Computed Fermi velocity and density of states near the Fermi level across crystals that contain carbon

The table lists Fermi velocity and density of states near the Fermi level for 15 crystals that contain carbon, calculated with PBE in CP2K. The geometries are those relaxed beforehand with PBEsol.

```
crystal    structure  mean Fermi velocity (×10⁵ m/s)  DOS within 0.2 eV of the Fermi level (states/eV per atom)
TiVCN           P3m1                             2.2                                                       0.74
TaWC2           Imm2                             3.3                                                       0.57
HfWGeC           R3m                             4.4                                                       0.38
ZrHfCN          P3m1                             5.3                                                       0.30
ZrC        rock salt                             5.6                                                       0.15
HfNbC2         P-6m2                             3.1                                                       0.66
TaSiC2          R-3m                             6.7                                                       0.25
Ti2SiC          R-3m                             4.1                                                       0.46
Ta2GeC          R-3m                             5.8                                                       0.56
MoC      zinc blende                             3.9                                                       0.60
Hf2PC           R-3m                             7.1                                                       0.29
ZrVSiC        P4/mmm                             3.2                                                       0.58
Nb2CN           P3m1                             3.8                                                       0.68
LuC2          I4/mmm                            10.3                                                       0.23
TaNbC2         P-3m1                             4.4                                                       0.43
```

The Fermi velocity is highest for LuC2, at 10.3 ×10⁵ m/s, and lowest for TiVCN, at 2.2 ×10⁵ m/s. As a rule, where the density of states near the Fermi level is higher, the Fermi velocity is lower. Not every pair follows the rule. The density of states near the Fermi level of Ta2GeC is higher than that of HfWGeC, 0.56 states/eV per atom against 0.38 states/eV per atom, yet its Fermi velocity, 5.8 ×10⁵ m/s, is higher than that of HfWGeC, 4.4 ×10⁵ m/s.